### Table of lattice parameter a, density and density of states near the Fermi level for crystals of space group Im-3m

For this part of the report, 7 crystals of space group Im-3m were calculated with r2SCAN+rVV10 in the unnamed code, and their lattice parameter a, density and density of states near the Fermi level are given in the table. The mean atomic mass in the table was not a result of the calculations but followed directly from the formula of each crystal.

| crystal | a (Å) | density (g/cm³) | DOS within 0.2 eV of the Fermi level (states/eV per atom) | mean atomic mass (u) |
|---|---|---|---|---|
| Fe4Co3Ni | 5.66 | 8.415 | 0.79 | 57.36 |
| Fe4Co3Pt | 5.79 | 10.194 | 0.76 | 74.41 |
| Fe4Co3Pd | 5.77 | 8.740 | 0.69 | 63.32 |
| MnFe4Co3 | 5.68 | 8.265 | 0.42 | 56.89 |
| MnNi4Ge3 | 5.78 | 8.717 | 0.39 | 63.45 |
| GaNi4Ge3 | 5.81 | 8.844 | 0.36 | 65.30 |
| AlNi4Ge3 | 5.79 | 8.209 | 0.36 | 59.96 |

I found that a larger lattice parameter a usually went together with a higher mean atomic mass. An exception to this was AlNi4Ge3: its lattice parameter a (5.79 Å) was larger than that of MnNi4Ge3 (5.78 Å), but its mean atomic mass (59.96 u) was lower than that of MnNi4Ge3 (63.45 u). For the 4 crystals that contain iron, the mean lattice parameter a came to 5.72 Å, compared with 5.79 Å for all the others. Going down the group in the series Fe4Co3Ni 5.66 Å, Fe4Co3Pd 5.77 Å, Fe4Co3Pt 5.79 Å, the lattice parameter a rose each time. Of all the crystals in the table, GaNi4Ge3 had the largest lattice parameter a (5.81 Å), and Fe4Co3Ni had the smallest lattice parameter a (5.66 Å).